Table 1 gives calculated values of density of states near the Fermi level, mean nearest-neighbour distance and surface energy for 9 films that contain silicon. The calculations used PBE and were run in the unnamed plane-wave code.

| crystal | crystal structure | film | DOS within 0.2 eV of the Fermi level (states/eV per atom) | mean nearest-neighbour distance (Å) | surface energy (J/m²) |
|---|---|---|---|---|---|
| Si2GeC(100) | Pmn2_1 | 11.7 Å | 0.10 | 2.02 | 0.41 |
| Si5C3(11-20) | R3m | 6.4 Å | 0.23 | 1.84 | 1.44 |
| Pt2SiGe(100) | Pmma | 7.5 Å | 0.29 | 2.47 | 0.61 |
| TaSi2SnC2(11-20) | P3m1 | 9.3 Å | 0.31 | 2.04 | 1.41 |
| Si2Ge5C3(11-20) | R3m | 3.5 Å | 0.38 | 1.95 | 0.46 |
| MoSiC2(11-20) | P6_3mc | 6.2 Å | 0.43 | 1.88 | 1.79 |
| HfCoNiSi2(100) | I-4m2 | 3.7 Å | 0.58 | 2.26 | 2.08 |
| ZrSi2(110) | Fddd | 6.6 Å | 0.60 | 2.50 | 1.96 |
| Zr3VRu3Si2(10-10) | P-62m | 5.7 Å | 1.10 | 2.59 | 2.55 |

At 2.55 J/m², the surface energy of Zr3VRu3Si2(10-10) is the highest in the set. At 0.41 J/m², that of Si2GeC(100) is the lowest. Where the surface energy is higher, the density of states near the Fermi level is usually higher as well.

Si5C3(11-20) runs against this tendency when compared with Si2Ge5C3(11-20). Its surface energy is higher, with 1.44 J/m² as opposed to 0.46 J/m². Its density of states near the Fermi level, however, is lower, with 0.23 states/eV per atom as opposed to 0.38 states/eV per atom. A mean surface energy of 0.49 J/m² is found for the 3 crystals that contain germanium. The other crystals give a mean of 1.87 J/m².